**Films that contain selenium: calculated mean nearest-neighbour distance and band gap**

The following values of mean nearest-neighbour distance and band gap were obtained from LDA calculations in GPAW for 9 films that contain selenium.

| crystal | crystal structure | film | mean nearest-neighbour distance (Å) | band gap (eV) |
|---|---|---|---|---|
| CrAgTeSe(11-20) | R3m | 7.5 Å | 2.506 | 0.0 |
| PbSe(110) | rock salt | 14.9 Å | 2.922 | 0.0 |
| BiSeI(010) | Pnma | 4.2 Å | 2.721 | 1.7 |
| Sc2GeTe2Se2(100) | Imm2 | 5.6 Å | 2.585 | 0.5 |
| CuSe2(001) | Pa-3 | 9.0 Å | 2.389 | 0.0 |
| Zn2SeS(11-20) | P3m1 | 3.8 Å | 2.256 | 2.8 |
| Cd3Te2Se(11-20) | P3m1 | 6.7 Å | 2.644 | 1.4 |
| AuSe(010) | C2/m | 7.5 Å | 2.495 | 0.0 |
| Pb3TeSeS(11-20) | P3m1 | 4.3 Å | 2.757 | 1.4 |

In this set of crystals, the band gap does not follow the mean nearest-neighbour distance in any recognizable way. Among these crystals, the mean nearest-neighbour distance of PbSe(110) is the largest, at 2.922 Å. That of Zn2SeS(11-20) is the smallest, at 2.256 Å.